Computed formation energy, volume per atom and maximum zone-centre phonon frequency without LO shift for a set of crystals of space group Pmm2 that contain sulfur

The table below lists the formation energy, volume per atom and maximum zone-centre phonon frequency without LO shift of 11 crystals of space group Pmm2 that contain sulfur, calculated with MACE-MPA-0 in MACE.

```
crystal     formation energy (eV/atom)  volume per atom (Å³)  max. phonon at Γ, no LO shift (cm⁻¹)
Ba2Ti2SO5                        -2.83                  15.5                                 719.6
Zr4SO7                           -3.15                  13.4                                 612.7
CsAlSO                           -1.55                  22.9                                 502.5
ScCuSO                           -1.73                  14.7                                 411.7
YCuSO                            -1.79                  17.2                                 410.6
CsGaSO                           -1.15                  24.3                                 397.7
Nb2S5                            -0.56                  22.9                                 369.9
Hf2SN                            -1.31                  14.8                                 352.6
CsInSO                           -1.08                  28.2                                 334.4
Zn4TeSeS2                        -0.67                  23.3                                 279.9
Zn6Te2SeS3                       -0.64                  23.8                                 274.4
```

The highest formation energy in the table belongs to Nb2S5, with -0.56 eV/atom. At the other end of the range lies Zr4SO7, with -3.15 eV/atom. On the whole, a higher formation energy is accompanied by a lower maximum zone-centre phonon frequency without LO shift. One departure from the trend concerns CsAlSO and YCuSO. With -1.55 eV/atom against -1.79 eV/atom, CsAlSO has the higher formation energy, but its maximum zone-centre phonon frequency without LO shift (502.5 cm⁻¹) is higher than that of YCuSO (410.6 cm⁻¹). Nb2S5 and CsInSO likewise do not follow the tendency. Nb2S5 shows the higher formation energy, -0.56 eV/atom compared with -1.08 eV/atom for CsInSO, but its maximum zone-centre phonon frequency without LO shift, 369.9 cm⁻¹, is higher than the 334.4 cm⁻¹ of CsInSO.